Here we look at 9 crystals of space group R3 that contain oxygen. For each one, the table gives the volume per atom, formation energy and density, calculated with MACE-MPA-0 using MACE.

| crystal | volume per atom (Å³) | formation energy (eV/atom) | density (g/cm³) |
|---|---|---|---|
| YAlO3 | 11.8 | −3.24 | 4.60 |
| LuAl6GaO12 | 9.4 | −3.05 | 5.27 |
| BaTiAlBO6 | 13.5 | −2.97 | 3.93 |
| GdAlGa2O6 | 10.7 | −2.63 | 6.54 |
| LiTi2BiO6 | 11.8 | −2.59 | 5.75 |
| Nb2SnO6 | 14.4 | −2.44 | 5.14 |
| Na2GeTeO6 | 12.5 | −1.70 | 4.53 |
| MgSeO | 15.3 | −1.38 | 4.32 |
| NbAg2BiO6 | 14.4 | −1.31 | 7.10 |

The volume per atom spans a range from 9.4 Å³ for LuAl6GaO12 up to 15.3 Å³ for MgSeO. These are the smallest and largest values in the table. The volume per atom and the formation energy tend to go together here. In most cases, a crystal whose volume per atom is larger also has a formation energy that is higher, although there can be exceptions. One exception is given by BaTiAlBO6 and LiTi2BiO6, with values of volume per atom of 13.5 Å³ and 11.8 Å³ and values of formation energy of −2.97 eV/atom and −2.59 eV/atom. Here the crystal with the larger volume per atom, BaTiAlBO6, has the lower formation energy.